### Table of work function, surface energy and density of states near the Fermi level for films that contain silicon

The table below covers 12 films that contain silicon. Its columns give the work function, surface energy and density of states near the Fermi level. None of these values was measured. They come from PBE calculations in Quantum ESPRESSO.

<table>
<tr><th>crystal</th><th>crystal structure</th><th>film</th><th>work function (eV)</th><th>surface energy (J/m²)</th><th>DOS within 0.2 eV of the Fermi level (states/eV per atom)</th></tr>
<tr><td>Pd2Si(10-10)</td><td>P-62m</td><td>5.7 Å</td><td>4.68</td><td>1.4</td><td>0.32</td></tr>
<tr><td>Ni2SiGe(100)</td><td>Pmn2_1</td><td>5.1 Å</td><td>4.51</td><td>1.5</td><td>0.52</td></tr>
<tr><td>TiSi(010)</td><td>Cmmm</td><td>12.5 Å</td><td>3.56</td><td>1.1</td><td>0.69</td></tr>
<tr><td>Ca2AgSi(010)</td><td>Amm2</td><td>5.9 Å</td><td>3.04</td><td>0.7</td><td>0.71</td></tr>
<tr><td>PtSi(100)</td><td>Pnma</td><td>11.3 Å</td><td>4.96</td><td>1.5</td><td>0.29</td></tr>
<tr><td>WSiGe(001)</td><td>Cmcm</td><td>9.3 Å</td><td>4.40</td><td>1.9</td><td>0.60</td></tr>
<tr><td>VWSi4(110)</td><td>C2/m</td><td>5.9 Å</td><td>4.88</td><td>2.2</td><td>0.68</td></tr>
<tr><td>ZrNiSi2(100)</td><td>Pmn2_1</td><td>7.7 Å</td><td>4.02</td><td>1.3</td><td>0.36</td></tr>
<tr><td>TiSi2(001)</td><td>Cmcm</td><td>8.9 Å</td><td>4.48</td><td>1.6</td><td>0.36</td></tr>
<tr><td>ScNiSi(010)</td><td>Pnma</td><td>4.0 Å</td><td>3.85</td><td>1.8</td><td>0.56</td></tr>
<tr><td>TiCoSi(001)</td><td>Pnma</td><td>10.3 Å</td><td>3.75</td><td>2.7</td><td>1.08</td></tr>
<tr><td>Pd2SiGe(100)</td><td>Pmma</td><td>9.8 Å</td><td>4.64</td><td>0.6</td><td>0.24</td></tr>
</table>

TiCoSi(001) has the highest density of states near the Fermi level in the table, at 1.08 states/eV per atom. Pd2SiGe(100) has the lowest density of states near the Fermi level, at 0.24 states/eV per atom. In most cases a larger work function goes with a lower density of states near the Fermi level.

Compare VWSi4(110) with ZrNiSi2(100). The work function is 4.88 eV for VWSi4(110) and 4.02 eV for ZrNiSi2(100). By the tendency, you would expect the opposite of what we find: the density of states near the Fermi level of VWSi4(110) is higher, 0.68 states/eV per atom against 0.36 states/eV per atom. The 3 crystals that contain titanium have a mean density of states near the Fermi level of 0.71 states/eV per atom. For the others the mean is 0.48 states/eV per atom.